Calculations with optB88-vdW in VASP gave the minimum direct gap, density and volume per atom of 13 crystals that contain bismuth, which are listed here. The mean atomic mass is derived from the formula of each crystal and is not a calculated quantity.

```
crystal                minimum direct gap (eV)  density (g/cm³)  volume per atom (Å³)  mean atomic mass (u)
Si2Bi2O7 (Fd-3m)                         3.478            7.896                11.207                    53
Li3Bi (Fm-3m)                            1.184            5.096                18.719                    57
Ba2ScBiO6 (R-3)                          1.647            6.923                14.981                    62
NaBiO2 (P4mm)                            1.351            7.024                15.601                    66
LiMgBi (half-Heusler)                    0.509            5.045                26.356                    80
K3Bi (Fm-3m)                             0.338            3.481                38.915                    82
Pb2Bi2O7 (Fd-3m)                         1.711            9.391                15.180                    86
Bi2SO2 (Pnnm)                            1.147            8.842                18.105                    96
BiSeS (C2/m)                             0.896            6.733                26.309                   107
ZnBiAsSe (R3m)                           0.641            5.938                29.942                   107
Bi2Se3 (R-3m)                            0.228            7.367                29.521                   131
SnBiSbTe4 (R3m)                          0.293            6.673                34.121                   137
GeBi3SbTe7 (P3m1)                        0.377            7.027                33.764                   143
```

In most cases, a larger minimum direct gap goes with a smaller volume per atom. The tendency does not hold for K3Bi and Bi2Se3. The minimum direct gap of K3Bi is larger, 0.338 eV against 0.228 eV, but its volume per atom, 38.915 Å³, is larger than that of Bi2Se3, 29.521 Å³.

Of the crystals listed, Si2Bi2O7 has the largest minimum direct gap (3.478 eV) and Bi2Se3 the smallest minimum direct gap (0.228 eV). The mean minimum direct gap is 1.867 eV among the 5 crystals that contain oxygen and 0.558 eV among the others.